A table of mean nearest-neighbour distance and surface energy for films with (111) faces

The 15 films with (111) faces in the following table are characterised by their mean nearest-neighbour distance and surface energy, each value being the result of a calculation with PET-OMat-S in UPET.

| crystal | crystal structure | film | mean nearest-neighbour distance (Å) | surface energy (J/m²) |
|---|---|---|---|---|
| La3In(111) | Cu3Au type | 5.9 Å | 3.3568 | 0.6 |
| MgZr3(111) | Cu3Au type | 10.2 Å | 3.0528 | 1.4 |
| AgSn2(111) | fluorite | 3.9 Å | 2.8926 | 0.3 |
| AgW3(111) | Cu3Au type | 9.2 Å | 2.7118 | 2.2 |
| LiZn(111) | Fd-3m | 17.8 Å | 2.6163 | 0.6 |
| Cu3Pt(111) | Cu3Au type | 10.6 Å | 2.6030 | 1.5 |
| Cu3Pd(111) | Cu3Au type | 8.6 Å | 2.5919 | 1.4 |
| CuRu3(111) | Cu3Au type | 8.6 Å | 2.5663 | 1.9 |
| Fe3Pt(111) | Cu3Au type | 4.2 Å | 2.5433 | 1.9 |
| Ni3Pt(111) | Cu3Au type | 8.4 Å | 2.5401 | 1.8 |
| Fe3Ge(111) | Cu3Au type | 4.2 Å | 2.4717 | 1.6 |
| Mo(111) | bcc | 4.6 Å | 2.4567 | 3.0 |
| Co(111) | fcc | 10.0 Å | 2.4512 | 2.1 |
| MnCo3(111) | Cu3Au type | 7.9 Å | 2.4239 | 2.3 |
| Cr(111) | bcc | 4.9 Å | 2.2504 | 3.4 |

The mean nearest-neighbour distances range from 2.2504 Å for Cr(111) up to 3.3568 Å for La3In(111). A tendency can be seen between the two properties, in that a higher surface energy usually comes with a smaller mean nearest-neighbour distance. A departure from this tendency is seen for AgW3(111) and Fe3Ge(111). Of the two, AgW3(111) has the higher surface energy, 2.2 J/m² compared with 1.6 J/m², whereas its mean nearest-neighbour distance, 2.7118 Å, is larger than the 2.4717 Å of Fe3Ge(111).